The following table holds the lattice parameter c, longitudinal speed of sound and lattice parameter b of 8 crystals of space group Pnnm. The values come from calculations in the unnamed plane-wave code with r2SCAN.

```
crystal  c (Å)  longitudinal speed of sound (km/s)  b (Å)
FeAs2    2.873                               6.489   5.97
OsAs2    3.041                               5.707   6.21
RuAs2    3.001                               6.258   6.20
FeS2     3.379                               8.268   5.40
PtSi2    2.820                               5.513   6.05
FeTe2    3.881                               5.014   6.25
FeSe2    3.583                               6.023   5.76
PtGe2    2.954                               4.428   6.23
```

In most cases, a higher longitudinal speed of sound goes with a smaller lattice parameter b. The tendency does not hold for FeAs2 compared with FeSe2. Although the longitudinal speed of sound of FeAs2 is higher, at 6.489 km/s against 6.023 km/s, its lattice parameter b of 5.97 Å is larger than the 5.76 Å of FeSe2. The longitudinal speed of sound ranges from 4.428 km/s for PtGe2 to 8.268 km/s for FeS2.